Here we have 6 crystals that contain lanthanum, and for each one the birefringence, band gap and refractive index were calculated with PBEsol, using VASP 6.6.1.

| crystal | birefringence, extraordinary less ordinary index | band gap (eV) | long-wavelength refractive index |
|---|---|---|---|
| La2MgTiO6 (R-3) | −0.0723 | 3.248 | 2.296 |
| LaYO3 (R-3c) | −0.1409 | 4.275 | 2.157 |
| Ba2LaTaO6 (Fm-3m) | 0.0000 | 3.450 | 2.171 |
| CsLaSe2 (R-3m) | −0.2336 | 2.048 | 2.336 |
| LaOF (half-Heusler) | 0.0000 | 4.945 | 1.954 |
| La2AlInO6 (R-3) | −0.0854 | 4.142 | 2.191 |

On the whole, the higher the refractive index, the smaller the band gap, as a rule rather than without fail. An exception is La2AlInO6: its refractive index is higher than that of Ba2LaTaO6 (2.191 against 2.171), yet its band gap is larger (4.142 eV against 3.450 eV). LaOF comes out with the largest band gap in the table, 4.945 eV, while CsLaSe2 has the smallest, 2.048 eV. The band gaps from PBEsol are usually on the small side compared with measured ones.